### Table of mean nearest-neighbour distance and density: crystals of three elements

The mean nearest-neighbour distance and density below were calculated for 9 crystals of three elements with MACE-MPA-0, using MACE 0.3.16. Mean atomic masses are fixed by the formulas and need no calculation.

| crystal | structure | mean nearest-neighbour distance (Å) | mean atomic mass (u) | density (g/cm³) |
|---|---|---|---|---|
| LaFeNi4 | P-6m2 | 2.5364 | 72 | 8.09 |
| WMo3N4 | P2/m | 2.1723 | 66 | 11.03 |
| TaNbC2 | Imma | 2.2373 | 74 | 10.93 |
| HgCdTe2 | R3m | 2.8766 | 142 | 6.39 |
| InCuO | P4_322 | 2.0223 | 65 | 6.12 |
| La2CrO6 | I-42m | 2.0071 | 47 | 4.84 |
| AlBAs2 | P3m1 | 2.2079 | 47 | 4.14 |
| Nb5Cu4Si4 | I4/m | 2.4364 | 64 | 7.35 |
| HfVSe4 | Cmmm | 2.5375 | 91 | 6.30 |

The mean nearest-neighbour distance is largest for HgCdTe2, at 2.8766 Å, and smallest for La2CrO6, at 2.0071 Å. As mean nearest-neighbour distance rises, mean atomic mass mostly rises too. Against this tendency, the mean nearest-neighbour distance of AlBAs2 exceeds that of InCuO (2.2079 Å against 2.0223 Å), while its mean atomic mass is lower: 47 u against 65 u.